### Computed band gaps for a set of crystals that contain barium

Calculated values (PBEsol, GPAW) of the band gaps are tabulated for 6 crystals that contain barium. Relaxation of the structures had been done with PBE in advance. Mean atomic masses are taken from the formulas, not from the calculations. Band gaps calculated with PBEsol are usually smaller than measured ones.

| crystal | structure | band gap (eV) | mean atomic mass (u) |
|---|---|---|---|
| Ba2TaBiO6 | Fm-3m | 2.54 | 76 |
| BaLi2Se2 | I4/mmm | 1.60 | 62 |
| BaCaTi2O6 | Amm2 | 2.24 | 37 |
| BaTiO3 | Amm2 | 2.33 | 47 |
| Ba3CdO4 | Pm-3m | 0.00 | 74 |
| BaTeCNCl | P2_1/m | 2.62 | 65 |

Of all entries, the band gap is largest for BaTeCNCl, at 2.62 eV, and smallest for Ba3CdO4, at 0.00 eV. The band gap does not follow the mean atomic mass in any clear way here.